## Computed values of elastic constant C44 and lattice parameter a for crystals of space group P-43m

Unnamed-code calculations at the LDA level were carried out for 13 crystals of space group P-43m, and the resulting elastic constant C44 and lattice parameter a are tabulated below.

| crystal | C44 (GPa) | a (Å) |
|---|---|---|
| SiSn3C4 | 140.12 | 4.82 |
| In4Bi3Sb | 20.18 | 6.60 |
| In4SbN3 | 32.71 | 5.32 |
| In4SbP3 | 38.31 | 5.98 |
| Al3BN4 | 209.77 | 4.16 |
| In4PN3 | 60.53 | 5.16 |
| Al4PN3 | 117.75 | 4.62 |
| In4As3P | 37.69 | 5.98 |
| Ge3Sn4C | 42.10 | 5.79 |
| Si4Ge3C | 82.16 | 5.19 |
| In4SbAs3 | 33.24 | 6.13 |
| Al3BP4 | 75.04 | 5.21 |
| Al3BAs4 | 64.04 | 5.41 |

Of all entries, the elastic constant C44 is highest for Al3BN4 (209.77 GPa) and lowest for In4Bi3Sb (20.18 GPa). Where the elastic constant C44 is higher, the lattice parameter a is, as a rule, smaller. This tendency is not followed by In4SbP3 and In4SbN3. Although In4SbP3 has the higher elastic constant C44 (38.31 GPa against 32.71 GPa), its lattice parameter a is larger (5.98 Å against 5.32 Å). Along In4SbN3 32.71 GPa, In4SbP3 38.31 GPa, In4SbAs3 33.24 GPa, where only one element changes down a group of the periodic table, the elastic constant C44 neither rises nor falls consistently.